We calculated the minimum optical phonon frequency, formation energy, maximum zone-centre phonon frequency without LO shift and mean nearest-neighbour distance of 19 crystals that contain cobalt. The method was MACE-MPA-0. The calculations ran in MACE.

\begin{tabular}{lrrrr}
\hline
crystal & min. optical phonon at Γ (cm⁻¹) & formation energy (eV/atom) & max. phonon at Γ, no LO shift (cm⁻¹) & mean nearest-neighbour distance (Å) \\
\hline
Co3IrSi4 (Pm) & 115.03 & -0.5621 & 415.9 & 2.30 \\
Fe3Co3AsP2 (Pm) & 111.68 & -0.3986 & 400.0 & 2.26 \\
CoPdSiGe (P2\_1) & 93.02 & -0.3313 & 384.0 & 2.33 \\
Co2Cu (I4/mcm) & -32.68 & 0.3909 & 369.9 & 2.25 \\
CoPdSi2 (P2\_1) & 81.68 & -0.4474 & 362.6 & 2.38 \\
CoNiPdSi6 (Imm2) & 78.78 & -0.3436 & 355.1 & 2.35 \\
Al7CoCu4 (Cmm2) & -68.61 & -0.1253 & 354.0 & 2.45 \\
CoRuSn2 (P6/mmm) & -72.90 & -0.0080 & 249.4 & 2.65 \\
Co2CuTe4 (spinel) & 73.91 & -0.2076 & 247.9 & 2.56 \\
Fe6CoNi5 (P4/mmm) & 97.71 & -0.0310 & 245.3 & 2.52 \\
Co3Ni (P4/mmm) & 146.45 & 0.0088 & 236.2 & 2.48 \\
MnCo2Pd5 (Pm) & 65.57 & -0.0355 & 233.4 & 2.60 \\
Fe5Co2Pd3 (P4/mmm) & 59.72 & -0.0145 & 229.2 & 2.56 \\
Cr6CoCu (P-6m2) & -74.89 & 0.2797 & 222.9 & 2.42 \\
MnFe2Co (P-6m2) & 86.81 & 0.0615 & 214.1 & 2.46 \\
CoPdGe (P3m1) & 76.98 & 0.0012 & 211.6 & 2.47 \\
CoPt (Pmma) & 75.72 & -0.0784 & 210.9 & 2.61 \\
MnCoCuPb (F-43m) & 113.46 & 0.3106 & 166.5 & 2.70 \\
CoMo2 (fluorite) & 141.67 & 0.6350 & 159.6 & 2.47 \\
\hline
\end{tabular}

CoMo2 has the highest formation energy, with 0.6350 eV/atom. Co3IrSi4 has the lowest, with -0.5621 eV/atom. Crystals with a higher formation energy mostly have a lower maximum zone-centre phonon frequency without LO shift. The tendency does not hold for Co2Cu and CoPt. The formation energy of Co2Cu is 0.3909 eV/atom, that of CoPt is -0.0784 eV/atom. The maximum zone-centre phonon frequency without LO shift of Co2Cu is 369.9 cm⁻¹, that of CoPt is 210.9 cm⁻¹, so it is higher for Co2Cu. Split the table into two groups. The 4 crystals that contain silicon have a mean formation energy of -0.4211 eV/atom. The rest have a mean of 0.0526 eV/atom. Check the phonon table for negative frequencies. Each one stands for an imaginary frequency. Their presence means that this form of the structure is not stable.